The table below covers 7 crystals of space group C2/m. Its columns give the lattice thermal conductivity at 300 K, electronic permittivity and static permittivity. None of these values was measured. They come from r2SCAN calculations in the unnamed plane-wave code.

```
crystal	lattice thermal conductivity at 300 K (W/(m K))	electronic relative permittivity	static relative permittivity
Lu2Si2O7	10	3.10	8.46
Y2Si2O7	9	3.06	8.68
Ga2O3	18	3.77	10.94
Si3GeO8	44	3.43	11.32
NbAlO4	17	3.90	12.40
Si3SnO8	18	3.50	13.41
NbGaO4	9	4.21	15.07
```

There is no clear link between the lattice thermal conductivity at 300 K and the static permittivity here.